In this table you will find 8 sheets that contain carbon. I computed their energy above the bulk, mean nearest-neighbour distance and band gap with LDA, running CP2K 2026.2.

```json
[
  {"crystal": "FeTe2C2N2", "form": "single layer", "energy above the bulk (J/m²)": 0.17, "mean nearest-neighbour distance (Å)": 1.5144, "band gap (eV)": 0.9},
  {"crystal": "Si3C5", "form": "2 layers", "energy above the bulk (J/m²)": 0.25, "mean nearest-neighbour distance (Å)": 1.5737, "band gap (eV)": 0.6},
  {"crystal": "Si2CO2", "form": "3 layers", "energy above the bulk (J/m²)": 0.24, "mean nearest-neighbour distance (Å)": 1.6991, "band gap (eV)": 2.7},
  {"crystal": "B2TeC", "form": "single layer", "energy above the bulk (J/m²)": 0.45, "mean nearest-neighbour distance (Å)": 1.7816, "band gap (eV)": 0.0},
  {"crystal": "GeC", "form": "5 layers", "energy above the bulk (J/m²)": 0.21, "mean nearest-neighbour distance (Å)": 1.8305, "band gap (eV)": 0.4},
  {"crystal": "YCI", "form": "2 layers", "energy above the bulk (J/m²)": 0.13, "mean nearest-neighbour distance (Å)": 2.2176, "band gap (eV)": 0.0},
  {"crystal": "GePbTeC", "form": "2 layers", "energy above the bulk (J/m²)": 0.40, "mean nearest-neighbour distance (Å)": 2.2412, "band gap (eV)": 0.0},
  {"crystal": "Ti2Te2C", "form": "single layer", "energy above the bulk (J/m²)": 0.28, "mean nearest-neighbour distance (Å)": 2.3448, "band gap (eV)": 0.0}
]
```

At one end of the range in mean nearest-neighbour distance stands Ti2Te2C with 2.3448 Å, at the other FeTe2C2N2 with 1.5144 Å. As a rough rule, the larger the band gap, the smaller the mean nearest-neighbour distance, with some exceptions. Not every pair fits. For Si2CO2 and FeTe2C2N2 the band gap is 2.7 eV and 0.9 eV, the mean nearest-neighbour distance 1.6991 Å and 1.5144 Å, so Si2CO2 has the larger mean nearest-neighbour distance in spite of its larger band gap.